For 15 films that contain scandium, the electron affinity and band gap given below were computed with VASP 6.6.1 at the PBE level. The crystal structures were relaxed beforehand with PBEsol.

| crystal | crystal structure | film | electron affinity (eV) | band gap (eV) |
|---|---|---|---|---|
| ScCuSe2(110) | I-42d | 8.0 Å | 4.9 | 0.9 |
| LiScTe2(11-20) | R3m | 9.2 Å | 3.9 | 0.8 |
| ScNbO4(001) | P2/c | 7.6 Å | 3.7 | 2.8 |
| ScGe2SbTe5(010) | Cm | 5.9 Å | 3.6 | 1.0 |
| ScZnAlO4(11-20) | R3m | 4.9 Å | 3.4 | 2.5 |
| ScNbC2(10-10) | R-3m | 3.7 Å | 3.4 | 0.2 |
| Sc2InN3(001) | Immm | 19.2 Å | 3.2 | 0.5 |
| Sc2Si2O7(110) | C2/m | 10.2 Å | 3.0 | 4.3 |
| ScIn3N4(10-10) | – | 12 Å, Sc at the surface | 2.9 | 0.7 |
| ScIn2N3(110) | – | 11 Å, Sc at the surface | 2.8 | 0.6 |
| ScAlInN3(010) | Imm2 | 8.9 Å | 2.7 | 1.6 |
| Li2ScInO4(100) | I-4m2 | 10.6 Å | 2.6 | 2.6 |
| ScAlGaN3(11-20) | P3m1 | 9.7 Å | 2.6 | 1.9 |
| ScGaN2(11-20) | R3m | 6.6 Å | 2.6 | 1.7 |
| Sc2CS(11-20) | P3m1 | 5.6 Å | 2.5 | 1.0 |

A comparison of the electron affinity with the band gap yields no discernible pattern across this set. Among the crystals considered, Sc2Si2O7(110) has the largest band gap (4.3 eV), while ScNbC2(10-10) has the smallest (0.2 eV). Averaged over the 4 crystals that contain oxygen, the band gap is 3.0 eV. The other crystals average 1.0 eV.